**Calculated minimum direct gaps of crystals of space group P3m1 that contain nitrogen**

We calculated the minimum direct gaps of 17 crystals of space group P3m1 that contain nitrogen with G0W0@PBE, using VASP 6.6.1, and the results are listed below. Structure relaxation was done beforehand, using PBEsol. We list the mean atomic mass for reference. It is obtained from the formula alone.

| crystal | minimum direct gap (eV) | mean atomic mass (u) |
|---|---|---|
| AlB3N4 | 6.65 | 14 |
| GaAl3N4 | 4.83 | 26 |
| ScAlN2 | 4.54 | 25 |
| ScAlInN3 | 3.48 | 38 |
| MgSiN2 | 3.17 | 20 |
| YScN2 | 2.85 | 40 |
| YAlInN3 | 2.78 | 45 |
| ScAl2InN4 | 2.54 | 34 |
| Al2B2PN3 | 2.49 | 19 |
| AlBPN | 2.37 | 21 |
| AlGa4InN6 | 2.02 | 42 |
| Ga2B2PN3 | 2.00 | 29 |
| Y3GaN4 | 1.83 | 49 |
| AlInB2N4 | 1.83 | 27 |
| LaAlInN3 | 1.05 | 54 |
| GaIn2BN4 | 0.98 | 46 |
| AlIn2N3 | 0.81 | 50 |

On the whole, a larger minimum direct gap goes with a lower mean atomic mass in this table. Expect some exceptions. An example that breaks the pattern: ScAlInN3 (minimum direct gap 3.48 eV, mean atomic mass 38 u) and AlBPN (minimum direct gap 2.37 eV, mean atomic mass 21 u). Although the minimum direct gap of ScAlInN3 is larger, its mean atomic mass is higher. A further counterexample: YAlInN3 has a larger minimum direct gap than AlInB2N4 (2.78 eV and 1.83 eV), yet the mean atomic mass of YAlInN3 is higher, at 45 u against 27 u for AlInB2N4. In the series ScAlInN3 3.48 eV, YAlInN3 2.78 eV, LaAlInN3 1.05 eV, only one element changes, moving down a group, and the minimum direct gap decreases every time.